The defect formation energy and gap between filled and empty levels of 12 point defects in crystals that contain molybdenum are given in the table. All of them were obtained from calculations with PBE+D3(BJ) in VASP.

```
crystal      crystal structure                                                                         defect  defect formation energy (eV)  gap between filled and empty levels (eV)
Mo4Te3SeS4                  Pm                              Se-on-Te antisite (site 3 of 3), cell of 24 atoms                        -0.623                                      0.65
Mo4Te2Se3S3               P3m1                               Se-on-S antisite (site 1 of 3), cell of 36 atoms                         0.383                                      0.17
Mo4Se3S5                    Pm                               Se-on-S antisite (site 1 of 5), cell of 24 atoms                         0.487                                      0.64
WMo3Se3S5                   Cm                               Se-on-S antisite (site 4 of 5), cell of 24 atoms                         0.561                                      0.72
Mo2Se3S                  P-3m1                                               S interstitial, cell of 37 atoms                         1.556                                      0.07
WMoTe2Se2                 P3m1                                              Cu interstitial, cell of 25 atoms                         1.687                                      0.00
WMo3Se4S4                   Cm                                     Se vacancy (site 4 of 4), cell of 23 atoms                         3.075                                      0.17
Mo2SeS3                 Pmn2_1                                      S vacancy (site 1 of 3), cell of 23 atoms                         3.412                                      0.12
WMoTeS3                   P3m1                                      S vacancy (site 1 of 3), cell of 23 atoms                         3.592                                      0.00
Mo4TeSe4S3                  Pm                      Mo vacancy (next to 3 S, 1 Se and 2 Te), cell of 23 atoms                         4.572                                      0.00
WMoSe4                   P-6m2  Se-on-Mo antisite, −1.2% biaxial strain in the (0001) plane, cell of 24 atoms                         5.327                                      0.00
WMoS4                    P-3m1                                              S-on-W antisite, cell of 48 atoms                         5.719                                      0.15
```

There is a tendency for a higher defect formation energy to go with a smaller gap between filled and empty levels. It is a tendency, not a strict rule. The tendency does not hold for the S-on-W antisite in WMoS4 and the Cu interstitial in WMoTe2Se2. Although the S-on-W antisite in WMoS4 has a higher defect formation energy (5.719 eV against 1.687 eV), its gap between filled and empty levels (0.15 eV) is larger than that of the Cu interstitial in WMoTe2Se2 (0.00 eV).

The defects are neutral, and their energies refer to atoms exchanged with the pure elements.